Table of density, formation energy and mean nearest-neighbour distance for crystals that contain titanium

We calculated the density, formation energy and mean nearest-neighbour distance of 13 crystals that contain titanium with r2SCAN, using VASP 6.6.1, and collected the results in the table below.

```
crystal             density (g/cm³)  formation energy (eV/atom)  mean nearest-neighbour distance (Å)
ZrTiPb2O6 (I4/m)               8.19                      -2.652                               2.1219
Hf3TiN4 (Imm2)                11.99                      -1.922                               2.2151
TiWN2 (P-6)                   10.23                      -1.155                               2.0218
ZrTiO4 (P-4m2)                 5.31                      -3.453                               1.9874
Ca2TiSnO6 (R3)                 4.43                      -2.950                               2.0442
LiTiO3 (P4mm)                  2.96                      -2.441                               1.9196
Ca2TiSnO6 (P4/mmm)             4.64                      -2.890                               2.1019
TiVC2 (R-3m)                   5.37                      -0.829                               2.1044
TiAuPd (Cmmm)                 12.13                      -0.612                               2.7308
TiWN (P4/nmm)                 11.41                      -0.340                               2.1603
TiTaNb2O8 (Pmmm)               6.50                      -2.960                               2.0011
Ti9Nb (P-6m2)                  4.99                       0.033                               2.8669
Hf3TiCN3 (P4mm)               11.68                      -1.797                               2.1812
```

Looking at the formation energy, Ti9Nb comes out on top with 0.033 eV/atom, and ZrTiO4 comes last with -3.453 eV/atom. There is a tendency for a higher formation energy to come with a larger mean nearest-neighbour distance, with some exceptions. For TiWN2 against ZrTiPb2O6 it works the other way: the higher formation energy belongs to TiWN2 (-1.155 eV/atom against -2.652 eV/atom), but the mean nearest-neighbour distance of TiWN2 is smaller (2.0218 Å against 2.1219 Å). A further exception shows up for LiTiO3 and Ca2TiSnO6 (R3). With -2.441 eV/atom against -2.950 eV/atom, LiTiO3 has the higher formation energy of the two, while its mean nearest-neighbour distance (1.9196 Å) is smaller than that of Ca2TiSnO6 (R3) (2.0442 Å). If we take only the 6 crystals that contain oxygen, the mean formation energy is -2.891 eV/atom. For the rest it is -0.946 eV/atom.